Minimum direct gaps, computed for crystals of three elements

Listed here are 14 crystals of three elements with their minimum direct gaps. The values come from calculations with PBE+D3, run in ABINIT. The crystal structures had been relaxed with PBE+D3(BJ) before these calculations. Mean atomic masses in the table come directly from the formulas, not from the calculations.

```
crystal	structure	mean atomic mass (u)	minimum direct gap (eV)
BiSbI6	R3	137	2.159
SnPbP2	R3m	97	0.703
As2Te2Se	R3m	97	0.157
As2Te2Se	R-3m	97	0.246
Ga2TeSe	R3m	87	0.282
BiSbS3	R3m	85	0.375
Sn2Se3S	P3m1	84	0.918
SnSeS	P3m1	77	1.166
Al2TeSe	R3m	65	1.238
LiH2N	Pccn	6	3.254
LiH2N	P-42_1m	6	3.941
LiH2N	I-4	6	3.750
LiH2N	P4_2/ncm	6	3.506
LiH2N	Fddd	6	3.547
```

In most cases, a crystal whose mean atomic mass is higher has a smaller minimum direct gap. BiSbI6 runs against this tendency: its mean atomic mass of 137 u is higher than that of BiSbS3 (85 u), yet its minimum direct gap, 2.159 eV, is larger than the 0.375 eV of BiSbS3.